Calculated change in volume per atom, distance to the site's neighbours and density of states near the Fermi level of point defects in crystals that contain aluminium

Here we give the change in volume per atom, distance to the site's neighbours and density of states near the Fermi level of 15 point defects in crystals that contain aluminium. The values come from PBE calculations in GPAW.

| crystal | crystal structure | defect | change in volume (%) | mean distance to neighbours (Å) | DOS within 0.4 eV of the Fermi level (states/eV per atom) |
|---|---|---|---|---|---|
| SrAl4 | I4/mmm | Y-doped, cell of 25 atoms | -2.1 | 3.46 | 0.343 |
| Nb6AlIn | Pm-3 | 16.7% Ta | 0.2 | 3.05 | 1.274 |
| Al3Ag | C2/m | Pb-doped, cell of 36 atoms | 2.6 | 3.03 | 0.356 |
| Al | fcc | 6.25% Pb | 7.2 | 3.02 | 0.404 |
| NaAlGe | P4/nmm | Bi-doped, cell of 24 atoms | 3.8 | 2.90 | 0.178 |
| Ta3AlC2 | P6_3/mmc | 25% Fe | -1.1 | 2.88 | 0.315 |
| Al7Cd | P2/m | 2.38% Zn | 0.0 | 2.88 | 0.417 |
| TiAl6W | C2/m | Sn-doped, cell of 24 atoms | 2.1 | 2.88 | 0.338 |
| Ti2Al3Cu | Cm | 16.7% Zn | -0.6 | 2.79 | 0.782 |
| AlMo3 | Pm-3n | 25% Mn | -0.3 | 2.76 | 0.642 |
| Al5InAs6 | P-3m1 | Ge-doped, cell of 36 atoms | 0.4 | 2.71 | 0.324 |
| Al4CuIr | I422 | Ag-doped, cell of 24 atoms | 2.0 | 2.68 | 0.428 |
| AlCu3 | Pmmn | 25% Zn | -0.2 | 2.61 | 0.317 |
| AlNi | Cmmm | 25% Mn, +1.6% biaxial strain in the (110) plane | 0.1 | 2.51 | 0.397 |
| BaAl2P2 | P6_3/mmc | 6.25% Ge | 0.8 | 2.51 | 0.150 |

The density of states near the Fermi level is highest for Nb6AlIn with 16.7% Ta (1.274 states/eV per atom) and lowest for BaAl2P2 with 6.25% Ge (0.150 states/eV per atom). Knowing the distance to the site's neighbours of a crystal here does not tell us much about its density of states near the Fermi level. Compare Nb6AlIn with 16.7% Ta with Al with 6.25% Pb. Their distance to the site's neighbours is close, 3.05 Å and 3.02 Å. But the density of states near the Fermi level is 1.274 states/eV per atom for Nb6AlIn with 16.7% Ta and 0.404 states/eV per atom for Al with 6.25% Pb.